## Calculated density, mean nearest-neighbour distance, maximum zone-centre phonon frequency without LO shift and minimum optical phonon frequency for crystals of four elements

Here are density, mean nearest-neighbour distance, maximum zone-centre phonon frequency without LO shift and minimum optical phonon frequency for 19 crystals of four elements. None of these are measured. They were calculated with SevenNet-0 in SevenNet.

```json
[
  {"crystal": "HfNbMoC", "structure": "P-6m2", "density (g/cm³)": 10.03, "mean nearest-neighbour distance (Å)": 2.384, "max. phonon at Γ, no LO shift (cm⁻¹)": 478, "min. optical phonon at Γ (cm⁻¹)": 35.53},
  {"crystal": "EuPdPtAs2", "structure": "P4/nmm", "density (g/cm³)": 10.00, "mean nearest-neighbour distance (Å)": 2.671, "max. phonon at Γ, no LO shift (cm⁻¹)": 209, "min. optical phonon at Γ (cm⁻¹)": -50.63},
  {"crystal": "MnCoNiPd", "structure": "Pmm2", "density (g/cm³)": 9.18, "mean nearest-neighbour distance (Å)": 2.482, "max. phonon at Γ, no LO shift (cm⁻¹)": 225, "min. optical phonon at Γ (cm⁻¹)": 64.03},
  {"crystal": "CoNi3Si2Ge2", "structure": "P4mm", "density (g/cm³)": 7.31, "mean nearest-neighbour distance (Å)": 2.361, "max. phonon at Γ, no LO shift (cm⁻¹)": 395, "min. optical phonon at Γ (cm⁻¹)": -35.12},
  {"crystal": "ZnCdSn2O4", "structure": "P4/mmm", "density (g/cm³)": 6.94, "mean nearest-neighbour distance (Å)": 2.411, "max. phonon at Γ, no LO shift (cm⁻¹)": 273, "min. optical phonon at Γ (cm⁻¹)": -285.89},
  {"crystal": "KYHf2O6", "structure": "Amm2", "density (g/cm³)": 6.87, "mean nearest-neighbour distance (Å)": 2.148, "max. phonon at Γ, no LO shift (cm⁻¹)": 761, "min. optical phonon at Γ (cm⁻¹)": -54.62},
  {"crystal": "Ba2NbBiO6", "structure": "P4/mmm", "density (g/cm³)": 6.83, "mean nearest-neighbour distance (Å)": 2.279, "max. phonon at Γ, no LO shift (cm⁻¹)": 661, "min. optical phonon at Γ (cm⁻¹)": -211.08},
  {"crystal": "SrHfAl2O6", "structure": "I-42m", "density (g/cm³)": 6.69, "mean nearest-neighbour distance (Å)": 1.994, "max. phonon at Γ, no LO shift (cm⁻¹)": 746, "min. optical phonon at Γ (cm⁻¹)": -220.09},
  {"crystal": "ZrHfSnSe6", "structure": "P3m1", "density (g/cm³)": 6.39, "mean nearest-neighbour distance (Å)": 2.793, "max. phonon at Γ, no LO shift (cm⁻¹)": 165, "min. optical phonon at Γ (cm⁻¹)": 20.93},
  {"crystal": "Sr2ZrPbO6", "structure": "Fm-3m", "density (g/cm³)": 6.21, "mean nearest-neighbour distance (Å)": 2.274, "max. phonon at Γ, no LO shift (cm⁻¹)": 780, "min. optical phonon at Γ (cm⁻¹)": -180.74},
  {"crystal": "In6AsPO8", "structure": "P23", "density (g/cm³)": 5.32, "mean nearest-neighbour distance (Å)": 2.017, "max. phonon at Γ, no LO shift (cm⁻¹)": 836, "min. optical phonon at Γ (cm⁻¹)": -116.82},
  {"crystal": "AlGa2InSb4", "structure": "R3m", "density (g/cm³)": 5.03, "mean nearest-neighbour distance (Å)": 2.716, "max. phonon at Γ, no LO shift (cm⁻¹)": 273, "min. optical phonon at Γ (cm⁻¹)": 31.04},
  {"crystal": "AlIn2Sb2As", "structure": "Imm2", "density (g/cm³)": 5.01, "mean nearest-neighbour distance (Å)": 2.700, "max. phonon at Γ, no LO shift (cm⁻¹)": 296, "min. optical phonon at Γ (cm⁻¹)": 44.91},
  {"crystal": "LiTi2BiO6", "structure": "Pmm2", "density (g/cm³)": 4.94, "mean nearest-neighbour distance (Å)": 1.923, "max. phonon at Γ, no LO shift (cm⁻¹)": 762, "min. optical phonon at Γ (cm⁻¹)": 53.17},
  {"crystal": "Li3Co2AgO6", "structure": "C2/m", "density (g/cm³)": 4.87, "mean nearest-neighbour distance (Å)": 1.942, "max. phonon at Γ, no LO shift (cm⁻¹)": 483, "min. optical phonon at Γ (cm⁻¹)": 53.94},
  {"crystal": "Sr2ZnPdO4", "structure": "P4/mmm", "density (g/cm³)": 4.78, "mean nearest-neighbour distance (Å)": 2.082, "max. phonon at Γ, no LO shift (cm⁻¹)": 655, "min. optical phonon at Γ (cm⁻¹)": -98.98},
  {"crystal": "Na2VFeO4", "structure": "C2/m", "density (g/cm³)": 4.08, "mean nearest-neighbour distance (Å)": 2.151, "max. phonon at Γ, no LO shift (cm⁻¹)": 514, "min. optical phonon at Γ (cm⁻¹)": 126.24},
  {"crystal": "KCrAs2O7", "structure": "C2", "density (g/cm³)": 2.90, "mean nearest-neighbour distance (Å)": 1.831, "max. phonon at Γ, no LO shift (cm⁻¹)": 802, "min. optical phonon at Γ (cm⁻¹)": 30.30},
  {"crystal": "CaMgAsCl", "structure": "Pmm2", "density (g/cm³)": 2.87, "mean nearest-neighbour distance (Å)": 2.631, "max. phonon at Γ, no LO shift (cm⁻¹)": 298, "min. optical phonon at Γ (cm⁻¹)": 69.44}
]
```

The largest mean nearest-neighbour distance in the table belongs to ZrHfSnSe6. The smallest belongs to KCrAs2O7. Sort the crystals by mean nearest-neighbour distance. The maximum zone-centre phonon frequency without LO shift then mostly falls along the list. So a larger mean nearest-neighbour distance tends to go with a lower maximum zone-centre phonon frequency without LO shift. Sr2ZrPbO6 and Li3Co2AgO6 are one exception. The mean nearest-neighbour distance of Sr2ZrPbO6 is larger (2.274 Å against 1.942 Å). But its maximum zone-centre phonon frequency without LO shift is higher (780 cm⁻¹ against 483 cm⁻¹). In6AsPO8 and LiTi2BiO6 are another exception. The mean nearest-neighbour distance of In6AsPO8 is larger, 2.017 Å against 1.923 Å. Yet its maximum zone-centre phonon frequency without LO shift is higher: 836 cm⁻¹ against 762 cm⁻¹.

Look for negative values in the phonon table. Each one is an imaginary frequency. Where one appears, the structure is not stable in this form.